Table of maximum gap near the Fermi level, change in volume per atom and distance to the site's neighbours for point defects in crystals that contain silicon

I calculated the maximum gap near the Fermi level, change in volume per atom and distance to the site's neighbours of 8 point defects in crystals that contain silicon with HSE06, using the unnamed code, and collected the results in the following table.

| crystal | crystal structure | defect | max. gap near the Fermi level (eV) | change in volume (%) | mean distance to neighbours (Å) |
|---|---|---|---|---|---|
| Ba3SiO5 | I4/mcm | Ge-doped, cell of 72 atoms | 5.0 | 0.5 | 1.752 |
| Si3N4 | P31c | Mg-doped, cell of 28 atoms | 4.4 | 3.4 | 1.968 |
| CaSiO3 | cubic perovskite | Se-doped, cell of 40 atoms | 4.0 | 6.4 | 2.176 |
| CdSiSnO5 | C2/c | Al-doped, cell of 32 atoms | 2.7 | 1.2 | 1.752 |
| ZnAg2SiO4 | Pc | Cd-doped, cell of 32 atoms | 2.1 | 2.2 | 2.154 |
| SiB3 | Imma | Bi-doped, cell of 64 atoms | 1.7 | 2.2 | 2.196 |
| SiC | P6_3mc | 12.5% Sn | 1.3 | 6.4 | 2.073 |
| TiFe4Si3 | P4/mmm | Ge-doped, cell of 32 atoms | 1.1 | 0.8 | 2.392 |

The largest maximum gap near the Fermi level in the table was found for Ge-doped Ba3SiO5, at 5.0 eV, while the smallest maximum gap near the Fermi level was that of Ge-doped TiFe4Si3, at 1.1 eV. When the crystals were compared, those with a larger maximum gap near the Fermi level mostly had a smaller distance to the site's neighbours. Se-doped CaSiO3 and SiC with 12.5% Sn went against this. With 4.0 eV, Se-doped CaSiO3 had a larger maximum gap near the Fermi level than SiC with 12.5% Sn, which had 1.3 eV. Even so, the distance to the site's neighbours of Se-doped CaSiO3, 2.176 Å, was larger than that of SiC with 12.5% Sn, 2.073 Å. Splitting the table into the 4 crystals that contain oxygen and the rest gave a mean maximum gap near the Fermi level of 3.5 eV for the first group and 2.1 eV for the second.